Computed values for crystals that contain arsenic: bulk modulus, density and mean nearest-neighbour distance

Using PET-OMat-S as implemented in UPET 0.3.1, the bulk modulus, density and mean nearest-neighbour distance were computed for 9 crystals that contain arsenic. The table summarizes these values.

| crystal | structure | bulk modulus (GPa) | density (g/cm³) | mean nearest-neighbour distance (Å) |
|---|---|---|---|---|
| AlGaInAs3 | Pc | 56.99 | 4.732 | 2.51 |
| In4SbAsP2 | P-42m | 48.42 | 5.027 | 2.65 |
| Ga4Ag2As2Se3S | C2 | 53.53 | 5.138 | 2.46 |
| GaIn5As6 | Cm | 49.75 | 5.285 | 2.60 |
| CdSnAs2 | P-4m2 | 43.50 | 5.349 | 2.67 |
| In4As2PN | P1 | 59.08 | 5.450 | 2.41 |
| Lu2VAsO8 | I-4m2 | 136.58 | 6.452 | 1.82 |
| PdAs2 | C2/c | 75.19 | 6.903 | 2.46 |
| Ta2Nb2Sb3As4P | Cm | 113.17 | 8.664 | 2.67 |

- The bulk modulus ranges from 43.50 GPa for CdSnAs2 to 136.58 GPa for Lu2VAsO8.
- A higher bulk modulus usually goes together with a higher density in this table.
- A case that does not fit is that of AlGaInAs3 and CdSnAs2. The bulk modulus is 56.99 GPa for AlGaInAs3 and 43.50 GPa for CdSnAs2, and the density is 4.732 g/cm³ and 5.349 g/cm³, so the crystal with the higher bulk modulus here has the lower density.
- The mean bulk modulus is 53.56 GPa among the 4 crystals that contain indium and 84.39 GPa among those that do not.